Below are 10 crystals of space group P4/mmm that contain oxygen. For each, the table gives elastic constant C33 and Poisson's ratio as calculated with SevenNet-0 in SevenNet.

| crystal | C33 (GPa) | Poisson's ratio |
|---|---|---|
| Sr2CoNiO5 | 201 | 0.32 |
| LiNiO2 | 358 | 0.31 |
| Ba2LiAlO4 | 103 | 0.31 |
| Sr2ZrTaO6 | 309 | 0.31 |
| Ca2VFeO6 | 251 | 0.29 |
| Sr2NbSnO6 | 276 | 0.29 |
| CaSnSO2 | 165 | 0.27 |
| TiSnSO2 | 129 | 0.27 |
| CsLaSn2O6 | 248 | 0.26 |
| CsLaGe2O6 | 243 | 0.24 |

The highest Poisson's ratio is that of Sr2CoNiO5, at 0.32. The lowest Poisson's ratio is that of CsLaGe2O6, at 0.24. Poisson's ratio says little about elastic constant C33 in this set. No clear pattern shows. Split the table by whether the crystals contain strontium. The 3 that do have a mean Poisson's ratio of 0.31. The others average 0.28.